# Summary of work function and density of states near the Fermi level for films that contain ruthenium

For 6 films that contain ruthenium, the work function and density of states near the Fermi level were calculated with PBEsol, using VASP 6.6.1, and are summarised in the table. Structures relaxed previously with LDA were used for these calculations.

```
crystal       crystal structure                    film  work function (eV)  DOS within 0.2 eV of the Fermi level (states/eV per atom)
ZrAlRu2(110)                  –  8 Å, Zr at the surface                4.42                                                        0.7
Al2Ru(110)         antifluorite                   6.1 Å                4.50                                                        0.4
AlGaRu2(110)                  –  8 Å, Ga at the surface                4.73                                                        0.9
AlRu(110)                     –  8 Å, Al at the surface                4.76                                                        0.9
TiAlRu2(110)                  –  8 Å, Ti at the surface                4.87                                                        0.8
RhRu2(001)                 C2/c                   4.2 Å                5.20                                                        1.4
```

A general tendency is seen: as the work function becomes larger, the density of states near the Fermi level mostly becomes higher too. One departure from this is found for TiAlRu2(110) compared with AlGaRu2(110). The work function is larger for TiAlRu2(110) (4.87 eV against 4.73 eV), but the density of states near the Fermi level is lower (0.8 states/eV per atom against 0.9 states/eV per atom). For RhRu2(001), a density of states near the Fermi level of 1.4 states/eV per atom is obtained, the highest in the table. The lowest, 0.4 states/eV per atom, is obtained for Al2Ru(110).